## Calculated band gap and effective electron mass for crystals that contain yttrium

For 10 crystals that contain yttrium, the band gap and effective electron mass were calculated with r2SCAN+rVV10 in VASP, and the results are collected below.

```
crystal   structure  band gap (eV)  electron mass (mₑ)
Y6ScInN8       P2/m            0.9                0.27
YScAlN3        P3m1            0.7                0.31
YSc2InN4       P2/m            1.2                0.33
LiYRhSb       F-43m            0.9                0.38
YScInN3        Imm2            1.6                0.42
YAgS2       P-42_1m            1.6                0.49
YClO         P4/nmm            5.5                0.52
YGa2BN4        P3m1            1.6                0.52
LaYAl2O6       Imm2            4.6                0.75
LiYPCl          R3m            2.2                0.79
```

At 5.5 eV, the band gap of YClO is the largest in the table. At the other end stands YScAlN3, whose band gap of 0.7 eV is the smallest. Crystals with a larger band gap tend to have a larger effective electron mass as well. One exception is YClO, which has a larger band gap than LiYPCl (5.5 eV against 2.2 eV) but a smaller effective electron mass (0.52 mₑ against 0.79 mₑ). Among the crystals, 5 contain nitrogen. Their band gap averages 1.2 eV, while that of the others averages 3.0 eV.